Data for crystals of two elements: volumes per atom

In the table below, 10 crystals of two elements are listed together with their volumes per atom, which were calculated with PBE using VASP 6.6.1. The mean atomic mass is included for reference. It is obtained from the formula, not from the calculations.

```
crystal  structure  volume per atom (Å³)  mean atomic mass (u)
MgH4        P6/mmm                   6.9                     6
RbH2            Cm                  21.2                    29
InO5        P6/mmm                  10.7                    32
Sc3C         P-6m2                  19.5                    37
Ga7As        P-6m2                  19.4                    70
Ge2As         R-3m                  19.5                    73
AgBr3       I4/mmm                  33.9                    87
Sn3C      P6_3/mmc                  24.2                    92
Sn2As         Cmcm                  26.6                   104
BaBr        P4/mmm                  33.9                   109
```

A higher mean atomic mass tends to go with a larger volume per atom in this table. This does not hold for Ga7As and RbH2. The mean atomic mass of Ga7As is higher (70 u against 29 u), but its volume per atom is smaller (19.4 Å³ against 21.2 Å³).